The following substitution energy, distance to the site's neighbours and change in volume per atom of 10 point defects in crystals that contain calcium were calculated with SevenNet at the SevenNet-l3i5 level.

| crystal | crystal structure | defect | substitution energy (eV) | mean distance to neighbours (Å) | change in volume (%) |
|---|---|---|---|---|---|
| Ca3PbF8 | Cmmm | Cl-doped, cell of 24 atoms | 3.058 | 2.9032 | 6.14 |
| SrCaO2 | R-3m | As-doped, cell of 28 atoms | 6.257 | 2.7984 | 6.09 |
| Ca2HN | P-3m1 | Si-doped, cell of 36 atoms | 3.468 | 2.7549 | 5.52 |
| Ca6As2Br3Cl3 | P-4m2 | I-doped, cell of 28 atoms | 1.188 | 3.1221 | 2.14 |
| CaGaN | P4/nmm | C-doped, cell of 24 atoms | 3.170 | 1.8852 | 1.26 |
| BaCa3Zn2N4 | Amm2 | C-doped, cell of 30 atoms | 2.863 | 1.8569 | 1.18 |
| Ca4AlBi | P4mm | Sr-doped, cell of 24 atoms | −0.164 | 3.5346 | 1.02 |
| CaZn2Sb2 | P-3m1 | Ga-doped, cell of 30 atoms | 0.138 | 2.7653 | 0.65 |
| CaIn2Si2 | Cmm2 | As-doped, cell of 30 atoms | −1.224 | 2.8065 | −0.02 |
| CaPd3O4 | Pm-3n | H-doped, cell of 32 atoms | 2.163 | 1.8869 | −0.67 |

As a rule, though not strictly, substitution energies and changes in volume per atom rise together in this table. Compare H-doped CaPd3O4 with Sr-doped Ca4AlBi: the substitution energy is 2.163 eV against −0.164 eV, while the change in volume per atom is −0.67 % against 1.02 %, so the change in volume per atom of H-doped CaPd3O4 is smaller despite its higher substitution energy. Only neutral defects are considered. The pure elements serve as the source and sink for added or removed atoms.